## Computed defect formation energy, outward shift of the neighbours and maximum shift of a host atom, point defects in crystals that contain zirconium

For 8 point defects in crystals that contain zirconium I calculated the defect formation energy, outward shift of the neighbours and maximum shift of a host atom with PET-OMat-S, using UPET. The results are in the table.

```
crystal,crystal structure,defect,defect formation energy (eV),mean outward shift of neighbours (Å),max. shift of a host atom (Å)
ZrHfO4,P-4m2,"Zr-on-Hf antisite, cell of 24 atoms",0.27,0.017,0.02
ZrHf9,P-6m2,"Hf vacancy (site 5 of 5), cell of 39 atoms",2.34,-0.019,0.12
Zr3CN,R3c,"N vacancy, cell of 29 atoms",3.73,0.075,0.10
Zr2V2SiGe,P4mm,"Ge vacancy, cell of 23 atoms",3.90,-0.035,0.05
ZrTi3Si8,C222,"Si-on-Ti antisite (site 2 of 2), cell of 24 atoms",4.10,0.048,0.27
ZrNb3C4,R-3m,"Nb vacancy (site 2 of 2), cell of 31 atoms",4.60,0.031,0.06
ZrWBC,R3m,"Zr vacancy, cell of 27 atoms",5.74,-0.046,0.13
ZrSiO4,I4_1/a,"Si-on-Zr antisite, cell of 24 atoms",6.16,-0.047,0.36
```

I get the largest maximum shift of a host atom for the Si-on-Zr antisite in ZrSiO4, at 0.36 Å, and the smallest maximum shift of a host atom for the Zr-on-Hf antisite in ZrHfO4, at 0.02 Å. As a rule in this table, a larger maximum shift of a host atom goes together with a higher defect formation energy. The Hf vacancy in ZrHf9 and the Ge vacancy in Zr2V2SiGe go against this. The Hf vacancy in ZrHf9 has the larger maximum shift of a host atom of the two, 0.12 Å compared with 0.05 Å, but its defect formation energy, 2.34 eV, is lower than the 3.90 eV of the Ge vacancy in Zr2V2SiGe. The 3 crystals that contain silicon have a mean maximum shift of a host atom of 0.23 Å, the others one of 0.09 Å.

For these energies the defects are neutral, and atoms are added or removed by exchange with the pure elements.